Calculations with PET-OMAD-S in UPET 0.3.1 gave the mean nearest-neighbour distance, Debye temperature and elastic constant C12 of 17 crystals that contain bismuth, which are listed in the table.

| crystal | structure | mean nearest-neighbour distance (Å) | elastic Debye temperature (K) | C12 (GPa) |
|---|---|---|---|---|
| VBi2PO8 | I-4 | 1.769 | 358 | 134.52 |
| ScNiBi | half-Heusler | 2.669 | 313 | 51.38 |
| Bi2SO2 | P-3m1 | 2.447 | 273 | 80.38 |
| In4BiP3 | P-43m | 2.611 | 223 | 43.55 |
| Ca5Bi3 | P6_3/mcm | 3.175 | 219 | 20.35 |
| PtBiSe | P2_13 | 2.648 | 203 | 73.64 |
| In2BiAs | I-42d | 2.715 | 173 | 34.57 |
| PtBi2 | Pa-3 | 2.776 | 163 | 68.99 |
| Ag2Bi | R-3m | 2.891 | 161 | 60.61 |
| Bi4S3 | R-3m | 2.866 | 161 | 32.40 |
| GaBi | zinc blende | 2.739 | 152 | 33.31 |
| BaBi3 | Cu3Au type | 3.578 | 151 | 35.96 |
| RbMgBi | P4/nmm | 3.242 | 150 | 8.91 |
| CdRuBiP | R3m | 2.591 | 145 | 61.16 |
| Cs2AgBiBr6 | Fm-3m | 3.003 | 139 | 16.34 |
| CdSnBiSb | R3m | 2.815 | 125 | 37.48 |
| Tl3BiSe3 | R3m | 2.869 | 109 | 14.35 |

Of all entries, VBi2PO8 gave the highest elastic constant C12 (134.52 GPa) and RbMgBi the lowest (8.91 GPa). In general, the elastic constant C12 was lower where the mean nearest-neighbour distance was larger.

Ag2Bi (mean nearest-neighbour distance 2.891 Å, elastic constant C12 60.61 GPa) and In2BiAs (mean nearest-neighbour distance 2.715 Å, elastic constant C12 34.57 GPa) did not fit: the crystal with the larger mean nearest-neighbour distance had the higher elastic constant C12. For the 3 entries that contain phosphorus, the mean elastic constant C12 came to 79.74 GPa. For the others it came to 40.62 GPa.